We report calculated distance to the site's neighbours, gap between filled and empty levels and change in volume per atom for 11 ruthenium-doped crystals. Calculations used r2SCAN in the unnamed plane-wave code.

| crystal | crystal structure | defect | mean distance to neighbours (Å) | gap between filled and empty levels (eV) | change in volume (%) |
|---|---|---|---|---|---|
| ZnS | P6_3mc | Ru-doped, cell of 32 atoms | 2.346 | 0.00 | 0.1 |
| InP | zinc blende | Ru-doped, cell of 32 atoms | 2.281 | 0.00 | -1.9 |
| CdTe | zinc blende | Ru-doped, cell of 32 atoms | 2.631 | 0.00 | -1.6 |
| AlGa2InAs4 | R3m | Ru-doped, cell of 48 atoms | 2.392 | 0.00 | -0.2 |
| ZnTe | zinc blende | Ru-doped, cell of 32 atoms | 2.617 | 0.00 | -0.3 |
| BaSi2 | Pnma | Ru-doped, cell of 24 atoms | 2.451 | 0.09 | -0.5 |
| PbSe | rock salt | Ru-doped, cell of 54 atoms | 2.631 | 0.23 | -1.7 |
| Cu2ZnSnS4 | I-4 | Ru-doped, cell of 32 atoms | 2.261 | 0.53 | -2.3 |
| Ta3N5 | Cmcm | Ru-doped, cell of 48 atoms | 2.064 | 0.57 | -0.4 |
| KNbO3 | Amm2 | Ru-doped, cell of 40 atoms | 1.978 | 1.31 | -1.4 |
| LiNbO3 | R-3 | Ru-doped, cell of 40 atoms | 1.967 | 1.77 | -0.9 |

A larger distance to the site's neighbours is mostly accompanied by a smaller gap between filled and empty levels. For Ru-doped PbSe and Ru-doped ZnS the trend does not hold: Ru-doped PbSe has the larger distance to the site's neighbours (2.631 Å, 2.346 Å for Ru-doped ZnS), and its gap between filled and empty levels of 0.23 eV is larger than the 0.00 eV of Ru-doped ZnS. Another exception concerns Ru-doped BaSi2 and Ru-doped InP. Although Ru-doped BaSi2 has the larger distance to the site's neighbours of the two (2.451 Å against 2.281 Å), the gap between filled and empty levels of Ru-doped BaSi2 is larger (0.09 eV against 0.00 eV).